## Calculated distance to the site's neighbours and change in volume per atom for nickel-doped crystals

I used SevenNet with SevenNet-0 to calculate the distance to the site's neighbours and change in volume per atom of the 18 nickel-doped crystals in this table.

```
crystal	crystal structure	defect	mean distance to neighbours (Å)	change in volume (%)
Sr3CrN3	P6_3/m	Ni-doped, cell of 28 atoms	1.91	-0.657
VCu3Se4	P-43m	Ni-doped, cell of 32 atoms	2.35	-0.803
SiGe	zinc blende	Ni-doped, cell of 54 atoms	2.26	-0.653
ScFeBi2O6	R3	Ni-doped, cell of 40 atoms	2.12	0.250
PdPb2	I4/mcm	Ni-doped, cell of 24 atoms	2.94	-1.225
Cu2Pt	P-3m1	Ni-doped, cell of 27 atoms	2.65	-1.522
InCuTeS	R3m	Ni-doped, cell of 28 atoms	2.41	-0.764
LaCrO3	R-3c	Ni-doped, cell of 30 atoms	2.07	0.005
Al2O3	R-3c	Ni-doped, cell of 70 atoms	2.04	0.578
VWN2	Imm2	Ni-doped, cell of 32 atoms	2.24	0.432
In4CuAg	I422	Ni-doped, cell of 24 atoms	2.77	-2.898
FeCo	R-3m	Ni-doped, cell of 32 atoms	2.50	-0.639
Pt2Si	Fmmm	Ni-doped, +1.2% biaxial strain in the (110) plane, cell of 24 atoms	2.67	-0.818
Cu	fcc	Ni-doped, cell of 27 atoms	2.53	-0.583
Zr3TiPt4Si4	Pm	Ni-doped, cell of 24 atoms	2.79	-1.141
Mo	bcc	Ni-doped, cell of 32 atoms	2.70	-0.728
Cu3Ge	P6_3/mmc	Ni-doped, cell of 24 atoms	2.60	-0.730
SiC	P6_3mc	Ni-doped, cell of 32 atoms	1.93	-0.282
```

The change in volume per atom ranges from -2.898 % for Ni-doped In4CuAg to 0.578 % for Ni-doped Al2O3. As a rule in this table, a larger change in volume per atom goes together with a smaller distance to the site's neighbours. I note Ni-doped VWN2 against Ni-doped Sr3CrN3 as an exception: the change in volume per atom is 0.432 % vs. -0.657 %, so the change in volume per atom of Ni-doped VWN2 is larger, while its distance to the site's neighbours, 2.24 Å, is larger than the 1.91 Å I get for Ni-doped Sr3CrN3. Averaged over the 3 crystals that contain oxygen, the change in volume per atom is 0.278 %. For the rest it is -0.867 %.